The table below lists 7 crystals of space group C2 together with their band gap and formation energy, all of which were calculated with PBE in VASP.

```
crystal     band gap (eV)  formation energy (eV/atom)
Zr2Hf4C5N             0.0                     -1.1502
Al8Cu2PtRu            0.0                     -0.3785
SrCaAg4O4             1.4                     -1.1898
Mg10GaTl              0.0                     -0.0274
ZrWO5                 1.6                     -2.6611
Al10Ga2C3             0.0                      0.2753
Ta3NbBi4              0.0                      0.5148
```

The table suggests that the formation energy runs against the band gap, so that a larger band gap generally goes along with a lower formation energy. The two ends of the table in formation energy are Ta3NbBi4, with 0.5148 eV/atom, and ZrWO5, with -2.6611 eV/atom, the former having the highest formation energy and the latter the lowest formation energy. The band gaps from PBE should be read with the usual caution, since they tend to be smaller than measured ones. Calculations like these leave open whether every crystal listed here can be made. Some of them exist only on paper.